The table below holds volume per atom, maximum zone-centre phonon frequency without LO shift and Young's modulus for 17 crystals of space group P6_3/mmc that contain nitrogen. All values were calculated with PET-OMat-S using UPET 0.3.1.

| crystal | volume per atom (Å³) | max. phonon at Γ, no LO shift (cm⁻¹) | Young's modulus (GPa) |
|---|---|---|---|
| CrMoN2 | 9.06 | 611.51 | 480.80 |
| MgVN2 | 9.23 | 737.39 | 344.04 |
| TiMo2N3 | 9.96 | 561.58 | 480.50 |
| Cr4AlN3 | 10.04 | 595.03 | 216.21 |
| MoN | 10.09 | 595.33 | 511.88 |
| WMo2N3 | 10.10 | 567.85 | 543.64 |
| TaRuN2 | 10.37 | 650.89 | 428.50 |
| TaMoN2 | 10.50 | 654.71 | 589.56 |
| Ti4SiN3 | 11.00 | 575.36 | 320.78 |
| Cr2AlN | 11.04 | 586.14 | 167.76 |
| Ti4CrN3 | 11.13 | 577.43 | 250.38 |
| Zr2HfN3 | 12.01 | 622.98 | 351.21 |
| Hf4GaN3 | 13.63 | 541.86 | 293.38 |
| Hf4AlN3 | 13.76 | 537.73 | 291.39 |
| Nb2AlN | 14.26 | 607.50 | 207.99 |
| YTi2N | 16.72 | 520.17 | 86.16 |
| MgSc2N | 17.90 | 463.76 | 92.54 |

Where the Young's modulus is higher, the volume per atom is mostly smaller. Counterexample: Young's modulus of TaMoN2 is higher than that of MgVN2 (589.56 GPa, 344.04 GPa), yet the volume per atom of TaMoN2 is larger (10.50 Å³, 9.23 Å³). Another exception: the Young's modulus of Zr2HfN3 is higher than that of Cr4AlN3 (351.21 GPa vs. 216.21 GPa), yet the volume per atom of Zr2HfN3 is larger (12.01 Å³ vs. 10.04 Å³). The largest volume per atom belongs to MgSc2N (17.90 Å³) and the smallest to CrMoN2 (9.06 Å³).